The table lists 15 crystals of space group P4/mmm together with their longitudinal speed of sound, Poisson's ratio and elastic constant C13, calculated with EAM in LAMMPS 22 Jul 2025.

```
crystal   longitudinal speed of sound (km/s)  Poisson's ratio  C13 (GPa)
FeCo6Pt7                               4.417            0.372        209
CuPt2W                                 3.741            0.383        171
FeAuPd6                                4.480            0.381        170
Fe3Pd2Pt                               4.634            0.361        166
AuPd                                   3.782            0.401        163
Fe9CoPd2                               5.573            0.326        156
Fe3Ni4Pt                               4.719            0.352        151
CoNi6Pd                                5.319            0.320        144
FeCoNi2                                5.326            0.325        141
Co5NiCu2                               5.287            0.322        137
Cu2AgAu                                3.646            0.396        123
AgAu                                   3.481            0.384        120
NiAg                                   4.316            0.366        115
FeCu                                   4.502            0.373        111
TaAl6Cu                                4.778            0.369         75
```

The highest elastic constant C13 in the table belongs to FeCo6Pt7, with 209 GPa, and the lowest to TaAl6Cu, with 75 GPa. No systematic dependence of the elastic constant C13 on the Poisson's ratio can be discerned among the crystals listed. A mean elastic constant C13 of 174 GPa is found for the 4 crystals that contain platinum, and one of 132 GPa for the rest. The Poisson's ratio hardly distinguishes FeCo6Pt7 from FeCu (0.372 against 0.373). The elastic constant C13, however, is 209 GPa for FeCo6Pt7 and 111 GPa for FeCu.